The following table gives calculated values for the maximum shift of a host atom and gap between filled and empty levels of 9 zinc interstitials. All values come from r2SCAN calculations performed in VASP 6.6.1.

```
crystal   crystal structure                             defect  max. shift of a host atom (Å)  gap between filled and empty levels (eV)
ZnS                wurtzite  Zn interstitial, cell of 37 atoms                          0.132                                       1.1
InGaZnO4                R3m  Zn interstitial, cell of 29 atoms                          0.755                                       0.0
CdZnS2                 P3m1  Zn interstitial, cell of 37 atoms                          0.127                                       1.0
MgZnO2                   Cm  Zn interstitial, cell of 37 atoms                          0.919                                       0.7
SrZn2P2               P-3m1  Zn interstitial, cell of 31 atoms                          0.122                                       0.0
ZnCdO2                  R3m  Zn interstitial, cell of 29 atoms                          1.916                                       0.0
Zn2Ni3O8             P6_3mc  Zn interstitial, cell of 27 atoms                          0.250                                       0.1
Zn6Te5S               P-4m2  Zn interstitial, cell of 25 atoms                          0.129                                       0.0
ZnCd3Se4              P-43m  Zn interstitial, cell of 33 atoms                          0.164                                       0.9
```

No clear relation between the maximum shift of a host atom and the gap between filled and empty levels appears in this table. For the 4 crystals that contain oxygen, the maximum shift of a host atom averages 0.960 Å. The other crystals have a mean value of 0.135 Å. The Zn interstitial in CdZnS2 and the Zn interstitial in Zn6Te5S have nearly the same maximum shift of a host atom, 0.127 Å and 0.129 Å, yet their gaps between filled and empty levels differ clearly, at 1.0 eV and 0.0 eV. Of all the entries, the Zn interstitial in ZnCdO2 shows the largest maximum shift of a host atom (1.916 Å) and the Zn interstitial in SrZn2P2 the smallest (0.122 Å).